### Calculated shear modulus and transverse speed of sound of crystals that contain caesium

For 6 crystals that contain caesium, the table reports shear modulus and transverse speed of sound as obtained from calculations with SCAN. These calculations were carried out in VASP. Mean atomic masses are fixed by the composition. They do not depend on the calculations.

| crystal | structure | shear modulus (GPa) | transverse speed of sound (km/s) | mean atomic mass (u) |
|---|---|---|---|---|
| CsI | rock salt | 4.76 | 1.135 | 130 |
| CsPbCl3 | cubic perovskite | 11.10 | 1.637 | 89 |
| CsF | rock salt | 11.42 | 1.560 | 76 |
| CsHgCl3 | cubic perovskite | 12.34 | 1.591 | 88 |
| CsCaCl3 | cubic perovskite | 16.66 | 2.368 | 56 |
| CsCuCl3 | cubic perovskite | 23.85 | 2.375 | 61 |

Crystals with a higher mean atomic mass tend to have a lower shear modulus. One exception concerns CsHgCl3 and CsF. Of the two, CsHgCl3 has the higher mean atomic mass, at 88 u compared with 76 u. Its shear modulus of 12.34 GPa is nevertheless higher than the 11.42 GPa found for CsF.